In this section we compare 20 films with (11-20) faces. With PBE in GPAW, we calculate their mean nearest-neighbour distance and band gap, which the table lists.

| crystal | crystal structure | film | mean nearest-neighbour distance (Å) | band gap (eV) |
|---|---|---|---|---|
| YGa2(11-20) | P6/mmm | 6.4 Å | 2.7466 | 0.00 |
| HgCdTe2(11-20) | P3m1 | 11.7 Å | 2.8194 | 0.92 |
| CuAuSn2(11-20) | P-3m1 | 8.6 Å | 2.7046 | 0.00 |
| AlCuTe2(11-20) | R-3m | 8.0 Å | 2.4830 | 1.90 |
| CaCd2P2(11-20) | P-3m1 | 4.3 Å | 2.6392 | 1.14 |
| AgAu(11-20) | WC type | 8.8 Å | 2.8279 | 0.00 |
| ZrAl(11-20) | WC type | 10.8 Å | 2.8723 | 0.00 |
| NaCoO2(11-20) | P6_3/mmc | 7.3 Å | 1.9728 | 0.00 |
| NaBiS2(11-20) | R-3m | 6.1 Å | 2.7876 | 0.55 |
| ZnS(11-20) | P6_3mc | 9.6 Å | 2.3069 | 2.47 |
| Fe2TeSe(11-20) | P-6m2 | 4.0 Å | 2.5430 | 0.00 |
| Ga3AlAs4(11-20) | P3m1 | 10.1 Å | 2.4694 | 1.26 |
| Hf(11-20) | hcp | 8.0 Å | 3.0253 | 0.00 |
| Be(11-20) | hcp | 6.8 Å | 2.1555 | 0.00 |
| Li3GaIn(11-20) | R3m | 9.2 Å | 2.7332 | 0.00 |
| WN(11-20) | WC type | 8.6 Å | 2.1378 | 0.00 |
| Zr3Hf2Ga(11-20) | – | 10 Å, Ga at the surface | 2.9769 | 0.00 |
| TaNbN2(11-20) | P-6m2 | 4.5 Å | 2.0365 | 0.00 |
| Ge3C(11-20) | P6_3mc | 9.1 Å | 2.1092 | 0.21 |
| CoRh(11-20) | WC type | 6.6 Å | 2.4841 | 0.00 |

Hf(11-20) has the largest mean nearest-neighbour distance in the table (3.0253 Å), and NaCoO2(11-20) has the smallest mean nearest-neighbour distance (1.9728 Å). Sorting the crystals by band gap does not bring the mean nearest-neighbour distance into any clear order.